Calculations with LDA in SIESTA 5.4.2 give the lattice parameter a, density of states near the Fermi level and density for each of the 9 crystals with the Heusler structure in the table.

| crystal | a (Å) | DOS within 0.2 eV of the Fermi level (states/eV per atom) | density (g/cm³) |
|---|---|---|---|
| NbAgRu2 | 6.2021 | 1.182 | 11.22 |
| ScInNi2 | 6.1163 | 0.585 | 8.05 |
| NiAu2Sn | 6.3862 | 0.585 | 14.57 |
| NiAg2Sn | 6.3415 | 0.497 | 10.24 |
| ScAlAu2 | 6.4464 | 0.437 | 11.55 |
| NiCu2Sn | 5.9283 | 0.411 | 9.71 |
| MnAlRu2 | 5.8651 | 0.293 | 9.35 |
| Ta2OsW | 6.3185 | 0.269 | 19.38 |
| Al2AuPd | 6.1548 | 0.202 | 10.18 |

As a tendency, a larger lattice parameter a goes with a higher density. A few crystals may depart from it. The trend does not hold for ScAlAu2 and Ta2OsW. Although ScAlAu2 has the larger lattice parameter a, 6.4464 Å compared with 6.3185 Å, its density of 11.55 g/cm³ is lower than that of Ta2OsW, 19.38 g/cm³. No crystal in the table has a density above that of Ta2OsW, which is 19.38 g/cm³, and none has one below that of ScInNi2, which is 8.05 g/cm³.

Measured volumes are usually a little larger than those from LDA, and measured densities correspondingly a little lower.